Calculated density of states near the Fermi level, mean nearest-neighbour distance, Fermi velocity and lattice parameter c of crystals of space group I4/mmm that contain silver

Calculations with optB86b-vdW in VASP 6.6.1 provided the density of states near the Fermi level, mean nearest-neighbour distance, Fermi velocity and lattice parameter c of 6 crystals of space group I4/mmm that contain silver, which are summarized in the table below.

```
crystal  DOS within 0.2 eV of the Fermi level (states/eV per atom)  mean nearest-neighbour distance (Å)  mean Fermi velocity (×10⁵ m/s)    c (Å)
AgPd3                                                         1.41                                 2.77                           2.350   8.0146
AgPt3                                                         1.33                                 2.81                           2.739   7.9650
Hf2Ag                                                         0.42                                 2.99                           4.629  11.8689
ScAg2                                                         0.40                                 2.90                           5.114   8.8640
Cu3Ag                                                         0.29                                 2.65                          11.020   7.4899
AgAu3                                                         0.28                                 2.90                          12.173   8.2342
```

Among these crystals, Hf2Ag has the largest lattice parameter c (11.8689 Å), while Cu3Ag has the smallest (7.4899 Å). When the crystals are compared pairwise, the one with the larger mean nearest-neighbour distance mostly has the larger lattice parameter c too. Against this trend, AgPt3 has a larger mean nearest-neighbour distance than AgPd3 (2.81 Å versus 2.77 Å), and still the lattice parameter c of AgPt3 is smaller: 7.9650 Å against 8.0146 Å.